We calculated the effective hole mass and band gap of 13 crystals of three elements. The method was PBE+D3. The program was CP2K. The results are collected in the table below. All structures had been relaxed in advance. That relaxation used PBE, a different method. The mean atomic mass is not a calculated result. It follows directly from the chemical formula.

| crystal | structure | mean atomic mass (u) | hole mass (mₑ) | band gap (eV) |
|---|---|---|---|---|
| Ag4I3Cl | Pm-3m | 106 | 0.4 | 0.39 |
| RbAg3O2 | P-3m1 | 74 | 0.8 | 1.27 |
| K4I3Cl | Pm-3m | 72 | 1.2 | 4.05 |
| Ga3BAs4 | P-43m | 65 | 0.1 | 0.52 |
| Ga2In3P5 | I-4m2 | 64 | 0.1 | 0.69 |
| Na4I3Cl | Pm-3m | 64 | 0.9 | 3.78 |
| Zn5SeS4 | R3m | 53 | 0.4 | 1.46 |
| SiSnC2 | P3m1 | 43 | 0.6 | 1.40 |
| LuAl3O6 | R3 | 35 | 2.3 | 4.82 |
| Mg5SeS4 | R3m | 33 | 0.7 | 2.50 |
| Si4SnC5 | R3m | 29 | 0.6 | 1.11 |
| RbLi3O2 | P-3m1 | 23 | 6.2 | 1.88 |
| B2PN | P-4m2 | 17 | 0.3 | 0.52 |

Take the 3 crystals that contain oxygen. Their effective hole mass averages 3.1 mₑ. The other crystals average 0.5 mₑ. There is a tendency in the table. Crystals with a larger effective hole mass generally show a larger band gap. It holds for most crystals, but not necessarily for all. The trend has exceptions, and Ag4I3Cl and Ga2In3P5 are one example. Ag4I3Cl has a larger effective hole mass than Ga2In3P5 (0.4 mₑ versus 0.1 mₑ). Still, the band gap of Ag4I3Cl is smaller (0.39 eV versus 0.69 eV).

A measured band gap is usually larger than one calculated with PBE+D3.